### Crystals of three elements: volume per atom, maximum zone-centre phonon frequency without LO shift and band gap

The values in the table are computed ones: the volume per atom, maximum zone-centre phonon frequency without LO shift and band gap of 10 crystals of three elements, from LDA runs in CP2K 2026.2.

| crystal | volume per atom (Å³) | max. phonon at Γ, no LO shift (cm⁻¹) | band gap (eV) |
|---|---|---|---|
| CaZnO2 (C2/m) | 11.377 | 527 | 2.57 |
| CoNiSi4 (P4/mmm) | 12.328 | 442 | 0.00 |
| Fe2SeS (Pmc2_1) | 12.456 | 490 | 0.00 |
| MnCoSe (half-Heusler) | 13.757 | 269 | 0.00 |
| Zn3CdS4 (P3m1) | 20.008 | 356 | 1.43 |
| Ge4Se3S (Imma) | 20.350 | 195 | 0.00 |
| Ge7TeSe6 (C2/m) | 21.644 | 183 | 0.00 |
| Al2TeSe2 (R3m) | 22.576 | 357 | 0.00 |
| InTlS2 (R-3m) | 22.873 | 275 | 0.22 |
| In2SbAs (P4mm) | 25.114 | 167 | 0.00 |

There is a tendency in the table: a higher maximum zone-centre phonon frequency without LO shift mostly comes with a smaller volume per atom. The tendency does not hold for Al2TeSe2 and MnCoSe. The maximum zone-centre phonon frequency without LO shift of Al2TeSe2 is higher, 357 cm⁻¹ compared with 269 cm⁻¹, but its volume per atom, 22.576 Å³, is larger than that of MnCoSe, 13.757 Å³.

Measured band gaps are usually larger than those obtained with LDA. Keep in mind that volumes from LDA tend to be slightly smaller than measured ones, which makes the densities slightly too high.